## Minimum direct gaps for a set of crystals that contain strontium

We calculate the minimum direct gaps of 12 crystals that contain strontium. We use r2SCAN and run the calculations in VASP. The table below shows the results. PBEsol provides the relaxed structures. The calculations here start from them. No calculation gives the mean atomic mass. We take it from the formula.

<table>
<tr><th>crystal</th><th>structure</th><th>minimum direct gap (eV)</th><th>mean atomic mass (u)</th></tr>
<tr><td>SrCd4S5</td><td>R-3m</td><td>1.378</td><td>69.76</td></tr>
<tr><td>SrMg2As2</td><td>P-3m1</td><td>2.270</td><td>57.21</td></tr>
<tr><td>BaSrCl4</td><td>P4/mmm</td><td>5.605</td><td>61.12</td></tr>
<tr><td>Sr2ScNbO6</td><td>P4/mmm</td><td>1.208</td><td>40.91</td></tr>
<tr><td>SrSnO3</td><td>I4/mcm</td><td>2.567</td><td>50.87</td></tr>
<tr><td>SrZrO3</td><td>Imma</td><td>4.277</td><td>45.37</td></tr>
<tr><td>Sr3HfTiO7</td><td>I4mm</td><td>2.578</td><td>50.10</td></tr>
<tr><td>SrY2TiO6</td><td>R32</td><td>2.693</td><td>40.93</td></tr>
<tr><td>SrZrGa2O6</td><td>R32</td><td>3.847</td><td>41.43</td></tr>
<tr><td>Sr2TaAlO6</td><td>C2/m</td><td>4.155</td><td>47.92</td></tr>
<tr><td>Ba3SrTa2O9</td><td>P-3m1</td><td>4.006</td><td>67.03</td></tr>
<tr><td>BaSrTi2O6</td><td>Imm2</td><td>2.418</td><td>41.67</td></tr>
</table>

The minimum direct gap of BaSrCl4 is 5.605 eV. This is the largest value here. The smallest value belongs to Sr2ScNbO6, at 1.208 eV. Compare the mean atomic mass with the minimum direct gap. No clear trend links them in this set. The mean minimum direct gap is 4.010 eV for the 3 crystals that contain barium and 2.775 eV for all others. Sr2ScNbO6 and SrZrGa2O6 match closely in mean atomic mass, at 40.91 u and 41.43 u. In minimum direct gap they differ clearly, with 1.208 eV and 3.847 eV.